### Calculated minimum direct gaps of crystals that contain chlorine

The table below gives the minimum direct gaps of 11 crystals that contain chlorine, as calculated with r2SCAN in the unnamed plane-wave code. The calculations were done on structures that had previously been relaxed with PBEsol. The column with the mean atomic mass is given by the formula alone and is not a calculated result.

```
crystal        structure  mean atomic mass (u)  minimum direct gap (eV)
Ca2NCl              R-3m                  32.4                     2.67
Sr2ClF3              R3m                  44.6                     6.64
Cd2H2BrClO2         P3m1                  46.8                     2.28
GaCl2               Pnna                  46.9                     3.91
Na2Ag3Cl5           C2/m                  54.7                     2.46
CuAgCl2             R-3m                  60.6                     0.68
Ba2ClF3              R3m                  61.2                     6.66
Pb2ClF3              R3m                  84.5                     4.47
Cs2Ag4IBrCl4          Pm                  87.2                     2.63
Cs3Rb3IBr2Cl3       Cmm2                  87.3                     5.12
Au4N3Cl3              C2                  93.6                     0.93
```

The minimum direct gap ranges from 0.68 eV for CuAgCl2 to 6.66 eV for Ba2ClF3. No clear tendency is found when the minimum direct gap is compared with the mean atomic mass in this set. CuAgCl2 and Ba2ClF3 have nearly the same mean atomic mass (60.6 u and 61.2 u), but clearly different minimum direct gaps: 0.68 eV and 6.66 eV.